**Debye temperature and Poisson's ratio in a set of crystals of space group P2_13**

Calculations with PBEsol, performed in the unnamed plane-wave code, provide the Debye temperature and Poisson's ratio of the 6 crystals of space group P2_13 tabulated below.

<table>
<tr><th>crystal</th><th>elastic Debye temperature (K)</th><th>Poisson's ratio</th></tr>
<tr><td>RhSi</td><td>477.87</td><td>0.3289</td></tr>
<tr><td>PtSbAs</td><td>322.39</td><td>0.2661</td></tr>
<tr><td>CoSi</td><td>652.97</td><td>0.2747</td></tr>
<tr><td>RuSi</td><td>516.66</td><td>0.2927</td></tr>
<tr><td>AuSnSb</td><td>178.73</td><td>0.3692</td></tr>
<tr><td>OsPb</td><td>159.57</td><td>0.4165</td></tr>
</table>

As a rule, though not without exceptions, a higher Debye temperature is accompanied by a lower Poisson's ratio. Against this tendency, RuSi has a higher Debye temperature than PtSbAs (516.66 K and 322.39 K) but a higher Poisson's ratio (0.2927 and 0.2661). Among the entries, OsPb has the highest Poisson's ratio, at 0.4165, and PtSbAs has the lowest Poisson's ratio, at 0.2661.